This entry holds the elastic constant C13 and band gap of 10 crystals of space group P-4m2, as calculated with PBEsol in GPAW 26.7.0.

\begin{tabular}{lrr}
\hline
crystal & C13 (GPa) & band gap (eV) \\
\hline
LiInSe2 & 28.03 & 1.189 \\
In2SbN & 67.32 & 0.000 \\
CsKMgSe2 & 17.37 & 1.510 \\
HfMoN2F2 & 116.56 & 0.000 \\
NaZnCuTe2 & 33.14 & 0.443 \\
In2AsN & 68.86 & 0.000 \\
In2PN & 74.50 & 0.000 \\
Mg2SeS & 46.88 & 2.711 \\
InAgSe2 & 49.47 & 0.000 \\
Si7C & 73.00 & 0.000 \\
\hline
\end{tabular}

In most pairs of crystals, the one with the higher elastic constant C13 has the smaller band gap. Compare Mg2SeS and LiInSe2: elastic constant C13 46.88 GPa and 28.03 GPa, band gap 2.711 eV and 1.189 eV. Here the crystal with the higher elastic constant C13 has the larger band gap, against the trend.